We use CP2K to calculate, with LDA, the volume per atom and band gap of 10 crystals that contain magnesium. The table collects the results. The column of mean atomic mass needs no calculation. We read it off the formula.

\begin{tabular}{lrrr}
\hline
crystal & volume per atom (Å³) & band gap (eV) & mean atomic mass (u) \\
\hline
MgO (P4/mmm) & 15.347 & 1.682 & 20 \\
MgGaP2C2 (Pmm2) & 16.727 & 0.000 & 30 \\
Mg2SeS (P4/mmm) & 18.732 & 1.872 & 40 \\
MgCdCl4 (P2/c) & 22.218 & 3.641 & 46 \\
CaMgAlAgS4 (I-4) & 22.843 & 2.051 & 41 \\
Mg3As2 (Pn-3m) & 23.230 & 0.454 & 45 \\
Mg2Cd2Te3Se (Pmmm) & 25.086 & 0.000 & 92 \\
MgSe (zinc blende) & 25.911 & 2.325 & 52 \\
MgCdSe2 (P6\_3mc) & 26.742 & 1.154 & 74 \\
MgTe (P6\_422) & 29.337 & 1.546 & 76 \\
\hline
\end{tabular}

The volume per atom is largest for MgTe and smallest for MgO: 29.337 Å³ against 15.347 Å³. On the whole, the crystals with the larger volume per atom also have the higher mean atomic mass. The tendency fails for MgCdSe2 against Mg2Cd2Te3Se: the volume per atom of MgCdSe2 is larger (26.742 Å³ versus 25.086 Å³), and still its mean atomic mass is lower (74 u versus 92 u).

Volumes from LDA tend to be slightly smaller than measured volumes. The densities therefore come out slightly too high.